We computed the density of states near the Fermi level and mean nearest-neighbour distance of 8 crystals of four elements at the PBE+D3(BJ) level in GPAW 26.7.0, and the table gathers the values. The mean atomic mass needs no calculation beyond the formula of each crystal.

| crystal | structure | DOS within 0.2 eV of the Fermi level (states/eV per atom) | mean nearest-neighbour distance (Å) | mean atomic mass (u) |
|---|---|---|---|---|
| MgMnPCl | R3m | 0.61 | 2.4891 | 36.42 |
| Sr2CuBr2O2 | I4/mmm | 0.13 | 2.4800 | 61.51 |
| NbWN2Cl2 | Cm | 0.30 | 2.1803 | 62.61 |
| VSnTe2S2 | P-6m2 | 0.30 | 2.6585 | 81.50 |
| TaNbSe2S2 | C2/m | 0.52 | 2.5079 | 82.65 |
| TiPtSe3S | P3m1 | 0.31 | 2.4946 | 85.32 |
| In2TeSeS | R3m | 0.21 | 2.7158 | 93.65 |
| HfVSnTe6 | P3m1 | 0.59 | 2.8390 | 123.75 |

Broadly, where the mean nearest-neighbour distance is larger, the mean atomic mass is higher too. Compare MgMnPCl and NbWN2Cl2. MgMnPCl has the larger mean nearest-neighbour distance, 2.4891 Å against 2.1803 Å, yet the mean atomic mass of MgMnPCl, at 36.42 u, is lower than the 62.61 u of NbWN2Cl2. VSnTe2S2 and TiPtSe3S form a further exception. At 2.6585 Å, VSnTe2S2 has a larger mean nearest-neighbour distance than TiPtSe3S, which reaches 2.4946 Å. Its mean atomic mass, however, is lower than that of TiPtSe3S, with 81.50 u against 85.32 u.